Table of defect formation energy, maximum shift of a host atom and outward shift of the neighbours for point defects in crystals that contain selenium

The table lists 9 point defects in crystals that contain selenium. For each, it gives the defect formation energy, maximum shift of a host atom and outward shift of the neighbours. All values were calculated with PBE+D3(BJ) in VASP.

| crystal | crystal structure | defect | defect formation energy (eV) | max. shift of a host atom (Å) | mean outward shift of neighbours (Å) |
|---|---|---|---|---|---|
| WMoSe4 | P-6m2 | Mo-on-W antisite, cell of 24 atoms | -0.4 | 0.01 | 0.00 |
| BiSb3Te4Se2 | R3m | Bi-on-Sb antisite (site 2 of 3), cell of 30 atoms | -0.3 | 0.07 | 0.05 |
| Ga4Se3S | P3m1 | Se-on-S antisite, cell of 32 atoms | 0.3 | 0.04 | 0.04 |
| Sb2Te2Se | R3m | Sb-on-Te antisite (3-fold site), cell of 35 atoms | 0.5 | 0.16 | -0.14 |
| TaWSe4 | P-6m2 | Se vacancy (next to 3 Ta), cell of 23 atoms | 2.9 | 0.14 | -0.11 |
| ZrSnSe4 | P-3m1 | Sn-on-Zr antisite, cell of 24 atoms | 3.4 | 0.05 | 0.05 |
| Nb2SeS3 | P-6m2 | Nb vacancy (site 1 of 3), cell of 35 atoms | 4.5 | 0.09 | -0.09 |
| HfSeS | P3m1 | Hf vacancy (next to 6 Se), cell of 35 atoms | 7.0 | 0.09 | -0.07 |
| Hf3Se2S4 | P-3m1 | Hf vacancy (next to 6 S), cell of 35 atoms | 9.0 | 0.09 | 0.00 |

Compare the maximum shift of a host atom with the outward shift of the neighbours. Crystals with a larger maximum shift of a host atom mostly have a smaller outward shift of the neighbours. This is a tendency, not a rule. An exception is the Bi-on-Sb antisite in BiSb3Te4Se2 compared with the Mo-on-W antisite in WMoSe4. Its maximum shift of a host atom is larger: 0.07 Å versus 0.01 Å. Its outward shift of the neighbours is larger: 0.05 Å versus 0.00 Å. All defects here carry no charge. Atoms are exchanged with the pure elements.